For 13 crystals of space group C2 we calculated the density, volume per atom and band gap with HSE06, using VASP 6.6.1, and the results are collected in the table below.

| crystal | density (g/cm³) | volume per atom (Å³) | band gap (eV) |
|---|---|---|---|
| Zr2HfTiS2O6 | 4.750 | 16.573 | 2.360 |
| MgBe3Ge4P8 | 3.313 | 18.473 | 1.762 |
| Zn2Cu4SiGeS8 | 4.133 | 18.635 | 2.335 |
| BeAg2SiS4 | 4.034 | 19.610 | 2.368 |
| Sc2In2P3F3 | 3.800 | 20.516 | 1.212 |
| Zn2Si2As3P | 4.394 | 20.910 | 1.837 |
| Zr2HfTiS6O2 | 3.954 | 22.157 | 1.603 |
| AlGa3In6P10 | 4.376 | 23.427 | 1.853 |
| In2Cu2TeS3 | 5.095 | 23.648 | 1.177 |
| Zn2GePbAs4 | 6.009 | 24.536 | 0.417 |
| AlGa3Ag4Se8 | 5.397 | 24.988 | 1.616 |
| Ga2Cu2Te3S | 5.607 | 25.224 | 1.466 |
| Al3InAg4Se8 | 5.109 | 25.577 | 1.905 |

Across the table, the volume per atom ranges from 16.573 Å³ for Zr2HfTiS2O6 to 25.577 Å³ for Al3InAg4Se8. The density tends to follow the volume per atom, being higher for most crystals whose volume per atom is larger. Zr2HfTiS6O2 and Zr2HfTiS2O6 run against this tendency. Although the volume per atom of Zr2HfTiS6O2 is larger, 22.157 Å³ as against 16.573 Å³, its density (3.954 g/cm³) is lower than that of Zr2HfTiS2O6 (4.750 g/cm³). The density follows from the mean atomic mass and the volume per atom: dividing the mass in u by the volume in Å³ and multiplying by 1.6605 gives g/cm³. The mean volume per atom is 24.664 Å³ among the 3 crystals that contain aluminium and 21.028 Å³ among those that do not.